For this screening we calculated the Young's modulus, elastic constant C13, elastic constant C44 and elastic constant C33 of 16 crystals of space group P-6 that contain nitrogen using SevenNet-l3i5 as implemented in SevenNet, and the results are collected in the table.

```
crystal      Young's modulus (GPa)  C13 (GPa)  C44 (GPa)  C33 (GPa)
HfCrN2                      127.90     139.18         49        424
NbAlN2                      222.19     130.29         71        461
NbMoN2                      191.43     240.64        107        457
Ge3Sn3N8                    134.43      57.23         44        256
ZrNbN2                      278.41     133.73        112        515
TiNbN2                      259.78     121.89        111        542
ZrCrN2                      114.71     126.09         17        423
Na3Sc3Ga2N6                 109.94      62.44         48        216
ZrMoN2                      159.26     194.29         70        435
Na3Ga2In3N6                  80.51      39.14         32        127
Nb3Al3N8                     92.20     102.94         34        241
ZrWN2                       127.21     203.27         73        436
Al3P3N8                     228.12      88.92         70        451
Na3Ga2Tl3N6                  63.09      26.48         23        132
Ta2NbN3                     327.68     153.03        160        550
ZrTaN2                      277.61     149.07        108        525
```

The highest Young's modulus belongs to Ta2NbN3 and the lowest Young's modulus to Na3Ga2Tl3N6, with 327.68 GPa and 63.09 GPa respectively. Crystals with a higher Young's modulus mostly have a higher elastic constant C33 as well, though the trend is not strict. Compare Ge3Sn3N8 with ZrWN2: the Young's modulus is higher for Ge3Sn3N8 (134.43 GPa against 127.21 GPa), while the elastic constant C33 is lower (256 GPa against 436 GPa). ZrNbN2 does not follow the tendency either. Its Young's modulus of 278.41 GPa is higher than the 259.78 GPa of TiNbN2, while its elastic constant C33 of 515 GPa is lower than that of TiNbN2, which is 542 GPa. In the series ZrCrN2 114.71 GPa, ZrMoN2 159.26 GPa, ZrWN2 127.21 GPa, only one element changes, moving down its group, but the Young's modulus does not rise or fall steadily.